### Formation energy, volume per atom and density of crystals that contain antimony: calculated values

We consider 9 crystals that contain antimony. For each of them, formation energy, volume per atom and density were calculated with rev-vdW-DF2, using VASP 6.6.1.

| crystal | structure | formation energy (eV/atom) | volume per atom (Å³) | density (g/cm³) |
|---|---|---|---|---|
| Ge2SbPTe5 | P3m1 | -0.023 | 28.104 | 6.145 |
| Si4Sb3Br3 | P2_1/m | -0.033 | 29.548 | 4.031 |
| AlGa3In2Sb6 | P3m1 | -0.078 | 31.593 | 5.240 |
| Ge2Sb2Te5 | R3m | -0.101 | 30.737 | 6.163 |
| InGe2SbTe5 | P-3m1 | -0.133 | 29.899 | 6.293 |
| InSb3Te6 | Pm | -0.156 | 32.300 | 6.404 |
| AlGaSbN | R3m | -0.159 | 18.566 | 5.198 |
| Sb2Te2Se | Cm | -0.176 | 30.780 | 6.233 |
| CrSbCl | P3m1 | -0.294 | 23.142 | 5.004 |

Sorting by the density does not put the formation energy in any clear order. The two quantities appear unrelated here. Compare Ge2SbPTe5 and Sb2Te2Se. Their densities are nearly equal, 6.145 g/cm³ and 6.233 g/cm³. Their formation energies differ clearly, -0.023 eV/atom against -0.176 eV/atom. Calculations of this kind do not tell us whether all of these crystals can be made. Some of them exist only on paper.